# Maximum shift of a host atom and defect formation energy across a set of point defects in crystals that contain nitrogen

Calculations with SevenNet-l3i5 in SevenNet provide the maximum shift of a host atom and defect formation energy of the 6 point defects in crystals that contain nitrogen gathered in the table below.

| crystal | crystal structure | defect | max. shift of a host atom (Å) | defect formation energy (eV) |
|---|---|---|---|---|
| MgZnSi2N4 | P2_1 | Si-on-N antisite (site 2 of 4), cell of 32 atoms | 0.41 | 6.47 |
| TaMoN | P4/nmm | B interstitial, cell of 25 atoms | 0.41 | 1.10 |
| TaNbCN | Pmm2 | O interstitial, cell of 33 atoms | 0.26 | 0.98 |
| ScAl3N4 | Pm-3m | Al vacancy, cell of 31 atoms | 0.20 | 5.58 |
| ZrHfCrN3 | P3m1 | Cr-on-Zr antisite, cell of 24 atoms | 0.17 | 2.37 |
| CaCN2 | R-3m | N-on-C antisite, cell of 32 atoms | 0.06 | 1.67 |

In this table the defect formation energy does not follow the maximum shift of a host atom in any evident manner.